Crystals of space group R-3m: elastic constant C44, elastic constant C11 and longitudinal speed of sound

For 12 crystals of space group R-3m we give the elastic constant C44, elastic constant C11 and longitudinal speed of sound. All values were computed with PET-OMAD-S using UPET.

```
crystal  C44 (GPa)  C11 (GPa)  longitudinal speed of sound (km/s)
ScTaC2      179.85     455.43                                7.05
ZrHf4C5     181.40     424.91                                6.10
TiMo3        84.46     309.06                                5.83
Hf2AsC      122.62     291.80                                5.05
Hf2AlC       76.31     258.70                                4.79
Al2PN        96.69     206.40                                8.14
LiMoSe2      31.88     108.98                                4.13
BaTiF6       16.78      92.36                                4.42
SnPbSe2      41.95      75.88                                3.22
TlBiSe2      28.97      69.63                                2.79
Mg4ZnSb      28.87      67.16                                4.68
Bi4Te3       31.16      51.81                                2.55
```

ScTaC2 has the highest elastic constant C11 in the table (455.43 GPa) and Bi4Te3 the lowest (51.81 GPa). Crystals with a higher elastic constant C44 mostly have a higher elastic constant C11 as well. Bi4Te3 and BaTiF6 go against this: Bi4Te3 has the higher elastic constant C44 (31.16 GPa against 16.78 GPa), yet its elastic constant C11 is lower (51.81 GPa against 92.36 GPa). Splitting the table, the 4 crystals that contain carbon average 357.71 GPa in elastic constant C11, while the others average 122.66 GPa.